Listed below are 11 crystals that contain tantalum together with their density and Debye temperature. The values come from PET-OMat-S calculations performed in UPET 0.3.1.

\begin{tabular}{lrrr}
\hline
crystal & structure & density (g/cm³) & elastic Debye temperature (K) \\
\hline
Na2TaO3 & C2/m & 6.31 & 428 \\
TiTaAl2C4 & C2/m & 6.66 & 623 \\
Ta2ZnO6 & P4\_2/mnm & 8.14 & 458 \\
TaRuO4 & Cmmm & 8.33 & 442 \\
Ta3Nb5C8 & P3m1 & 9.79 & 461 \\
TaNb2CN2 & P3m1 & 10.00 & 642 \\
Ta3IrO8 & P2/m & 10.07 & 406 \\
HfTaSi2 & Pmmm & 10.35 & 323 \\
TiTa2Nb2WN6 & P-6 & 10.54 & 567 \\
TaNbRh6 & P4/mmm & 12.52 & 454 \\
Ta2WMoN4 & P-6m2 & 13.63 & 548 \\
\hline
\end{tabular}

The highest Debye temperature in the table belongs to TaNb2CN2 (642 K), and the lowest to HfTaSi2 (323 K). Within this table, knowing the density of a crystal gives little indication of its Debye temperature. With densities of 10.35 g/cm³ and 10.54 g/cm³, HfTaSi2 and TiTa2Nb2WN6 are nearly alike in this respect, but their Debye temperatures, 323 K and 567 K, are clearly apart. For the 3 entries that contain nitrogen, the Debye temperature averages 586 K. The corresponding mean for the other entries is 449 K.